Table of crystals of space group R-3m that contain molybdenum with their volume per atom, density of states near the Fermi level and density

For 16 crystals of space group R-3m that contain molybdenum, the table gives the volume per atom, density of states near the Fermi level and density that PBE calculations in CP2K 2026.2 yield.

```
crystal,volume per atom (Å³),DOS within 0.2 eV of the Fermi level (states/eV per atom),density (g/cm³)
ZrMoGe2,18.8,0.7,7.335
ZrMoSi2,17.5,0.7,5.787
TaMo,17.4,1.0,13.200
NbMo4,16.8,0.9,9.405
Al4CoMo,16.5,0.6,4.409
WMo4,16.4,0.8,11.495
WMo,16.4,0.8,14.165
NbMo3,16.3,0.5,9.720
W4Mo,16.0,0.5,17.249
TiMoSi2,16.0,0.6,5.188
TiMo3,15.9,0.8,8.786
WMo3,15.8,0.6,12.368
IrMo,15.1,0.8,15.871
RuMo,14.9,1.1,10.945
CuMo,14.3,0.7,9.276
NaMoO2,10.5,0.3,5.942
```

The volume per atom ranges from 10.5 Å³ for NaMoO2 to 18.8 Å³ for ZrMoGe2. The data give no clear link between the volume per atom and the density of states near the Fermi level.